The table below lists 10 selenium-doped crystals that contain sulfur with their change in volume per atom and distance to the site's neighbours, all of them calculated with PET-MAD-S 1.6+D3(BJ) in UPET.

\begin{tabular}{lrrrr}
\hline
crystal & crystal structure & defect & change in volume (\%) & mean distance to neighbours (Å) \\
\hline
WMoTe2S2 & P3m1 & Se-doped, cell of 24 atoms & 1.2 & 2.546 \\
WMoS4 & P-6m2 & Se-doped, cell of 24 atoms & 0.9 & 2.526 \\
CoAsS & P2\_13 & Se-doped, cell of 24 atoms & 0.4 & 2.335 \\
SiS2 & CdI2 type & Se-doped, cell of 54 atoms & 1.0 & 2.416 \\
MoS2 & P6\_3/mmc & Se-doped, cell of 24 atoms & 0.9 & 2.508 \\
TiS2 & CdI2 type & Se-doped, cell of 27 atoms & 0.8 & 2.540 \\
WMo3S8 & Pmm2 & Se-doped, cell of 24 atoms & 0.9 & 2.508 \\
Ag3PS4 & Pmn2\_1 & Se-doped, cell of 32 atoms & 0.9 & 2.204 \\
MoTeS & P-3m1 & Se-doped, cell of 24 atoms & -1.3 & 2.511 \\
ZrSnS4 & P2/m & Se-doped, cell of 24 atoms & 0.8 & 2.702 \\
\hline
\end{tabular}

In this table the change in volume per atom and the distance to the site's neighbours don't show any clear relation to each other.